For 10 crystals with the rock-salt structure, PET-OMAD-S calculations in UPET 0.3.1 yield the bulk modulus, elastic constant C11, elastic constant C44 and volume per atom shown in the table.

```
crystal	bulk modulus (GPa)	C11 (GPa)	C44 (GPa)	volume per atom (Å³)
HfN	263.7	582.48	121.1	11.368
CuSe	109.4	195.24	9.9	16.029
AlAs	89.4	186.95	15.3	18.009
SrO	88.3	173.49	51.0	16.820
ScSb	68.0	166.88	21.6	24.422
GaAs	76.0	166.78	10.0	18.680
CsCl	14.6	33.12	3.8	40.868
CsBr	12.1	28.61	3.0	46.421
RbI	11.0	25.89	2.7	48.522
CsI	9.2	22.33	1.7	55.552
```

CsI has the largest volume per atom in the table, at 55.552 Å³, and HfN the smallest, at 11.368 Å³. A larger volume per atom usually goes with a lower bulk modulus in this set.

One exception is AlAs compared with SrO. Its volume per atom is larger (18.009 Å³ against 16.820 Å³), while its bulk modulus is higher (89.4 GPa against 88.3 GPa). The 3 crystals that contain caesium have a mean volume per atom of 47.614 Å³, the others 21.979 Å³. Moving one element down its group, the volume per atom rises at each step: CsCl 40.868 Å³, CsBr 46.421 Å³, CsI 55.552 Å³.